This page lists the band gap, ionisation energy, electron affinity and surface energy of 9 films with (100) faces. I calculated all values with PBE in CP2K.

```
crystal,crystal structure,film,band gap (eV),ionisation energy (eV),electron affinity (eV),surface energy (J/m²)
GeSnO4(100),P-42_1m,7.0 Å,1.665,7.98,6.3,0.86
Cs2PdI2F4(100),C2/m,13.3 Å,0.662,6.17,5.5,0.13
TiO2(100),P4_2/mnm,13.8 Å,2.170,7.62,5.4,0.59
Al2GaInN4(100),I-4,11.5 Å,0.387,4.76,4.4,2.42
Li3PSe4(100),I-42m,8.9 Å,1.143,5.40,4.3,0.37
ZrGeO4(100),I-4m2,5.8 Å,2.486,6.32,3.8,0.67
AlB2N3(100),Imm2,5.5 Å,2.643,5.76,3.1,1.75
SrI2(100),Pnma,12.6 Å,3.834,6.17,2.3,0.07
SrZrO3(100),Pnma,5.9 Å,3.286,4.99,1.7,0.99
```

Band gap ranges from 0.387 eV for Al2GaInN4(100) up to 3.834 eV for SrI2(100). Sorting by electron affinity puts the crystals roughly, but not exactly, in order of falling band gap. One exception is GeSnO4(100): its electron affinity is larger than that of Al2GaInN4(100) (6.3 eV against 4.4 eV), yet its band gap is larger (1.665 eV against 0.387 eV). A further case is TiO2(100) compared with Li3PSe4(100). Its electron affinity is larger (5.4 eV versus 4.3 eV), and still the band gap comes out larger for TiO2(100), at 2.170 eV against 1.143 eV for Li3PSe4(100). For Cs2PdI2F4(100) the electron affinity is 5.5 eV and for TiO2(100) it is 5.4 eV, nearly the same, while the band gap is 0.662 eV for Cs2PdI2F4(100) and 2.170 eV for TiO2(100).